Here are 14 single layers with their mean nearest-neighbour distance and energy above the bulk. The values come from vdW-DF-cx calculations run in SIESTA 5.4.2.

| crystal | mean nearest-neighbour distance (Å) | energy above the bulk (J/m²) |
|---|---|---|
| PbIBr | 3.12 | 0.252 |
| ZnCl2 | 2.31 | 0.260 |
| AlCl3 | 2.35 | 0.270 |
| CrCl3 | 2.34 | 0.330 |
| PbIF | 2.83 | 0.330 |
| HfS2 | 2.54 | 0.361 |
| NbAlBr2N2 | 2.20 | 0.392 |
| TiSnS4 | 2.48 | 0.422 |
| SnTeS | 2.76 | 0.422 |
| WMoS4 | 2.41 | 0.459 |
| ZrMo2O8 | 1.80 | 0.507 |
| TaWTe2S2 | 2.55 | 0.552 |
| In2BiSb | 2.99 | 0.765 |
| Al2CuS4 | 2.28 | 0.848 |

In this set, knowing the mean nearest-neighbour distance doesn't tell you much about the energy above the bulk.